Table of band gaps for crystals that contain gallium

The table below lists the band gaps of 6 crystals that contain gallium, calculated with r2SCAN in GPAW. Before these calculations, all structures had been relaxed with PBE. The mean atomic mass column is taken from the formula rather than from the calculations.

```
crystal    structure  mean atomic mass (u)  band gap (eV)
AlGa6InP8         Pm                 50.50           1.75
AlGaIn2S6         R3                 51.87           1.23
Al2GaBAs4         Pm                 54.27           0.70
GaAlSb2        P-4m2                 85.06           0.68
GaInSbAs        Pmm2                 95.31           0.00
TaNbGa6         Cmmm                 86.52           0.00
```

The band gap and the mean atomic mass broadly move in opposite directions: crystals with a larger band gap mostly show a lower mean atomic mass.

The calculations cannot confirm that all of these crystals can be made. Some have so far been described only on paper.